**On the distance to the site's neighbours and change in volume per atom of point defects in crystals that contain silicon**

The table below lists the distance to the site's neighbours and change in volume per atom of 9 point defects in crystals that contain silicon. All values were calculated with r2SCAN using VASP.

```
crystal     crystal structure                      defect  mean distance to neighbours (Å)  change in volume (%)
Si3C                     P3m1   P-doped, cell of 32 atoms                            2.313                  4.26
NiSi                    P2_13                      25% Al                            2.520                 11.35
Si7SnC8                  P3m1                    14.3% In                            2.180                  6.10
ZrSiC2                    R3m  In-doped, cell of 28 atoms                            2.313                  2.95
Ni2PtIrSi4                 Pm                    12.5% As                            2.572                  1.87
SiC                    P6_3mc                     16.7% N                            1.869                 -1.31
Si3GeC2                  Imm2                       10% P                            2.252                  4.63
Si5Ge2C3                   Cm  Bi-doped, cell of 30 atoms                            2.385                  2.52
W2MoSi4Ge2               Fmm2   V-doped, cell of 27 atoms                            2.612                 -0.57
```

Among the crystals listed, V-doped W2MoSi4Ge2 has the largest distance to the site's neighbours, at 2.612 Å, whereas the smallest distance to the site's neighbours, 1.869 Å, belongs to SiC with 16.7% N. Within this set of crystals, the change in volume per atom shows no evident dependence on the distance to the site's neighbours. When the 6 crystals that contain carbon are taken separately, their distances to the site's neighbours average 2.219 Å. The other crystals average 2.568 Å.